### Computed shear modulus, volume per atom and bulk modulus for crystals of four elements

We calculated the shear modulus, volume per atom and bulk modulus of 13 crystals of four elements with MACE-MPA-0, using MACE, and collected the results in the table below. Mean atomic masses were taken from the formulas rather than calculated.

```
crystal,mean atomic mass (u),shear modulus (GPa),volume per atom (Å³),bulk modulus (GPa)
TiCr3Mo4N8 (P3m1),44,167,9.428,358
Al3CoNi4Si2 (Amm2),43,52,11.490,182
AlGa4InN6 (P3m1),42,92,12.174,155
TiAlWC (P6_3mc),68,120,13.372,213
ZrVCo2Si2 (Pmn2_1),53,81,13.543,184
MgZnSn2O4 (P4/mmm),49,15,13.998,101
VW3Si4Ge4 (Imm2),84,143,14.208,190
HfRh3Ir3As4 (Amm2),124,30,15.888,211
CaZnCd2O4 (P-42m),49,21,15.960,89
RbKNb2O6 (Pma2),41,22,16.727,42
AlGa2SbAs2 (C2),73,29,25.446,58
Al2GaIn2As5 (Cm),73,27,25.754,63
Mg3ZnHg2Se6 (P1),84,17,27.753,44
```

On the whole, the bulk modulus and the shear modulus rise together, though not in every case. Compare MgZnSn2O4 and RbKNb2O6. The bulk modulus is 101 GPa for MgZnSn2O4 and 42 GPa for RbKNb2O6, so MgZnSn2O4 has the higher bulk modulus. Still, its shear modulus of 15 GPa is lower than the 22 GPa of RbKNb2O6. HfRh3Ir3As4 and AlGa4InN6 break the pattern too. With 211 GPa, HfRh3Ir3As4 has the higher bulk modulus of the two, while AlGa4InN6 has 155 GPa. Even so, HfRh3Ir3As4 has the lower shear modulus: 30 GPa, compared with 92 GPa for AlGa4InN6.